## Calculated distance to the site's neighbours and change in volume per atom for point defects in crystals that contain platinum

Here you will find 12 point defects in crystals that contain platinum, each with its distance to the site's neighbours and change in volume per atom as calculated in VASP at the r2SCAN level.

```
crystal    crystal structure                                           defect  mean distance to neighbours (Å)  change in volume (%)
Ni3PtSiGe               P3m1                                           25% Pd                           2.5492                 -0.42
LaGa2Pt3              P6/mmm                                           25% Al                           2.5572                 -0.18
PtAs               NiAs type                                           25% Ge                           2.5980                 -1.06
PdPtSi2               Pmc2_1  25% As, +2.4% biaxial strain in the (010) plane                           2.6901                  2.35
CdPt3             Cu3Au type                       Ga-doped, cell of 32 atoms                           2.7758                 -0.84
TiPt3               P6_3/mmc                                         8.33% Au                           2.7964                  0.90
TiPt8                 I4/mmm                                         12.5% Au                           2.8257                  1.67
PtSi                    Pnma                       Sn-doped, cell of 32 atoms                           2.8351                  3.14
AgPtRu2                 P3m1                                         16.7% Au                           2.8418                  2.44
Ag2Pt3                  C2/m                                         8.33% Cd                           2.8481                  0.38
Al4CuPt                 I422                       Sn-doped, cell of 24 atoms                           3.0497                  2.15
BaPtSi3                 I4mm                       La-doped, cell of 25 atoms                           3.3332                 -1.53
```

The distance to the site's neighbours and the change in volume per atom vary largely independently of each other across the table.